**Computed density and volume per atom for crystals that contain gallium**

We ran PBEsol+D3 calculations in GPAW for 11 crystals that contain gallium. The table shows the resulting density and volume per atom.

```
crystal     structure  density (g/cm³)  volume per atom (Å³)
AlGa3P4         P-43m             3.68                 20.30
AlGa2P3            Cc             3.54                 20.30
GaP          wurtzite             4.12                 20.31
Ga3InP4         P-43m             4.35                 21.38
GaBiS3            R3c             5.81                 21.43
AlGaInP3         P3m1             3.87                 21.75
AlGa2As3        I-4m2             4.78                 22.63
GaIn3P4         P-43m             4.73                 23.63
Ga2SbP          P-4m2             5.07                 23.94
GaSb      zinc blende             5.66                 28.07
GaInTe2         P-3m1             5.82                 31.36
```

A higher density tends to go with a larger volume per atom. GaBiS3 and GaIn3P4 break the trend. With 5.81 g/cm³, the density of GaBiS3 is higher than the 4.73 g/cm³ of GaIn3P4. The volume per atom of GaBiS3 is smaller, though: 21.43 Å³ against 23.63 Å³. Divide the mean atomic mass in u by the volume per atom in Å³. Multiplying by 1.6605 gives the density in g/cm³. The density of GaBiS3 is 5.81 g/cm³, close to the 5.82 g/cm³ of GaInTe2. Yet the volume per atom is 21.43 Å³ for GaBiS3 and 31.36 Å³ for GaInTe2.